For 9 point defects in crystals that contain arsenic I calculated the distance to the site's neighbours, change in volume per atom and substitution energy with PBE+D3(BJ), running the calculations in CP2K 2026.2. The table lists the results.

<table>
<tr><th>crystal</th><th>crystal structure</th><th>defect</th><th>mean distance to neighbours (Å)</th><th>change in volume (%)</th><th>substitution energy (eV)</th></tr>
<tr><td>Ga3In3As4P2</td><td>C222</td><td>N-doped, cell of 24 atoms</td><td>2.174</td><td>-3.772</td><td>1.129</td></tr>
<tr><td>Al4AsP3</td><td>R3m</td><td>S-doped, cell of 32 atoms</td><td>2.433</td><td>-1.312</td><td>-0.330</td></tr>
<tr><td>Ga3SbAs2</td><td>I-4m2</td><td>Zn-doped, cell of 30 atoms</td><td>2.470</td><td>-0.880</td><td>0.492</td></tr>
<tr><td>Al2SbAs</td><td>P-4m2</td><td>Si-doped, cell of 32 atoms</td><td>2.546</td><td>-0.050</td><td>1.602</td></tr>
<tr><td>Ga3Sb2As</td><td>Imm2</td><td>Zn-doped, cell of 30 atoms</td><td>2.557</td><td>-0.615</td><td>0.427</td></tr>
<tr><td>GaIn2AsP2</td><td>P3m1</td><td>Cd-doped, cell of 24 atoms</td><td>2.599</td><td>1.484</td><td>1.173</td></tr>
<tr><td>GaAlAs2</td><td>P-4m2</td><td>Sn-doped, +2% biaxial strain in the (001) plane, cell of 32 atoms</td><td>2.670</td><td>1.272</td><td>1.520</td></tr>
<tr><td>Ca2AsCl</td><td>P3m1</td><td>Se-doped, cell of 36 atoms</td><td>2.856</td><td>-0.198</td><td>1.879</td></tr>
<tr><td>RbSr3AsSe2</td><td>P4/mmm</td><td>Sn-doped, cell of 28 atoms</td><td>3.341</td><td>1.869</td><td>1.584</td></tr>
</table>

Of all the crystals here, Se-doped Ca2AsCl has the highest substitution energy (1.879 eV) and S-doped Al4AsP3 the lowest substitution energy (-0.330 eV). On the whole, a larger distance to the site's neighbours goes with a higher substitution energy in this table. Zn-doped Ga3Sb2As has a larger distance to the site's neighbours than N-doped Ga3In3As4P2 (2.557 Å against 2.174 Å), yet its substitution energy is lower (0.427 eV against 1.129 eV). The tendency likewise fails for Cd-doped GaIn2AsP2 against Si-doped Al2SbAs. The distance to the site's neighbours is larger for Cd-doped GaIn2AsP2 (2.599 Å) than for Si-doped Al2SbAs (2.546 Å), while the substitution energy is lower for Cd-doped GaIn2AsP2 (1.173 eV) than for Si-doped Al2SbAs (1.602 eV). For the defects, the charge is zero and the reference for exchanged atoms is the pure elements.